# Crystals that contain lithium: calculated densities of states near the Fermi level

Calculated values of densities of states near the Fermi level are reported here for 16 crystals that contain lithium. They were obtained with GPAW 26.7.0 at the r2SCAN level. The atomic positions and cell parameters used were those obtained from a previous PBE relaxation. We note that the mean atomic mass follows from the composition and was not computed.

```
crystal    structure  mean atomic mass (u)  DOS within 0.2 eV of the Fermi level (states/eV per atom)
LiAu       CsCl type                101.95                                                       0.22
Li3AuI4       I4/mmm                 90.67                                                       0.09
LiGa2Ru      Heusler                 61.86                                                       0.42
LiPd       CsCl type                 56.68                                                       0.28
Li2Cu2WS4      I-42m                 50.34                                                       0.80
LiCoAs        P4/nmm                 46.93                                                       0.67
LiFeAs        P4/nmm                 45.90                                                       0.49
Li3AuCl4      I4/mmm                 44.95                                                       0.08
Li2NiAs2        Cmcm                 44.48                                                       0.23
Li5Sn2          R-3m                 38.87                                                       0.16
LiCuSi         P-62m                 32.86                                                       0.31
LiScCu2O4     P4/mmm                 30.37                                                       0.19
LiZnB2         P-6m2                 23.48                                                       0.14
LiAl3         I4/mmm                 21.97                                                       0.31
Li4NbO4         I4/m                 20.52                                                       0.03
Li3Mg2          C2/m                 13.89                                                       0.40
```

The density of states near the Fermi level ranges from 0.03 states/eV per atom for Li4NbO4 to 0.80 states/eV per atom for Li2Cu2WS4. For the crystals considered here, knowing the mean atomic mass gives little indication of the density of states near the Fermi level. A mean density of states near the Fermi level of 0.13 states/eV per atom is found for the 3 crystals that contain gold, and a mean of 0.34 states/eV per atom for all others.